# Elastic constant C12, density, minimum direct gap and Poisson's ratio for crystals that contain lanthanum

The table lists the elastic constant C12, density, minimum direct gap and Poisson's ratio of 8 crystals that contain lanthanum, calculated with PBEsol in CP2K 2026.2.

| crystal | C12 (GPa) | density (g/cm³) | minimum direct gap (eV) | Poisson's ratio |
|---|---|---|---|---|
| LaScO3 (P-6m2) | 103.64 | 4.2 | 1.679 | 0.36 |
| LaTlSe2 (R-3m) | 22.49 | 6.6 | 1.825 | 0.27 |
| LaLuO3 (P-6m2) | 93.78 | 6.1 | 1.852 | 0.34 |
| KLaTi2O6 (P4/mmm) | 97.54 | 5.2 | 2.002 | 0.31 |
| KLaHf2O6 (P4/mmm) | 73.47 | 7.8 | 3.659 | 0.26 |
| La2O3 (P-3m1) | 129.15 | 6.6 | 3.838 | 0.34 |
| LaClO (P4/nmm) | 52.29 | 5.5 | 4.317 | 0.29 |
| LaLuO3 (P3m1) | 151.99 | 8.3 | 4.365 | 0.39 |

Across the table the elastic constant C12 ranges from 22.49 GPa for LaTlSe2 to 151.99 GPa for LaLuO3 (P3m1). The elastic constant C12 and the Poisson's ratio tend to rise together: where the elastic constant C12 is higher, the Poisson's ratio is usually higher. Compare KLaTi2O6 and LaLuO3 (P-6m2): the elastic constant C12 of KLaTi2O6 is higher (97.54 GPa against 93.78 GPa), while its Poisson's ratio of 0.31 is lower than the 0.34 of LaLuO3 (P-6m2).